**Table of crystals of space group Im-3m with volume per atom and density**

For 17 crystals of space group Im-3m I calculated the volume per atom and density with PBE, using VASP, and collected the results in the table below. The mean atomic mass isn't a calculated result. It follows directly from the chemical formula. As a rule, PBE overestimates volumes slightly, so the densities come out slightly low.

| crystal | volume per atom (Å³) | mean atomic mass (u) | density (g/cm³) |
|---|---|---|---|
| Hf4Ta | 25.9 | 179.0 | 11.5 |
| Bi4Te | 37.7 | 192.7 | 8.5 |
| Ni3O | 11.3 | 48.0 | 7.1 |
| Al4Co3Ru | 12.1 | 48.2 | 6.6 |
| AlNi3 | 13.2 | 50.8 | 6.4 |
| AlCo3 | 13.3 | 50.9 | 6.4 |
| Al4Co3Ni | 11.8 | 42.9 | 6.1 |
| BeTe3 | 27.1 | 98.0 | 6.0 |
| La | 40.1 | 138.9 | 5.8 |
| Al3HgF4 | 15.7 | 44.7 | 4.7 |
| SbS3 | 20.8 | 54.5 | 4.3 |
| NbC4 | 11.9 | 28.2 | 3.9 |
| Si3As | 17.1 | 39.8 | 3.9 |
| Na3TlCl4 | 24.4 | 51.9 | 3.5 |
| Si4C3 | 10.5 | 21.2 | 3.4 |
| Mg7Te | 24.0 | 37.2 | 2.6 |
| ScF6 | 16.5 | 22.7 | 2.3 |

As a rough rule, crystals with a higher mean atomic mass here also tend to have a larger volume per atom, though not in every case. Compare Ni3O with ScF6. Although Ni3O has the higher mean atomic mass, 48.0 u against 22.7 u, its volume per atom of 11.3 Å³ is smaller than that of ScF6, 16.5 Å³.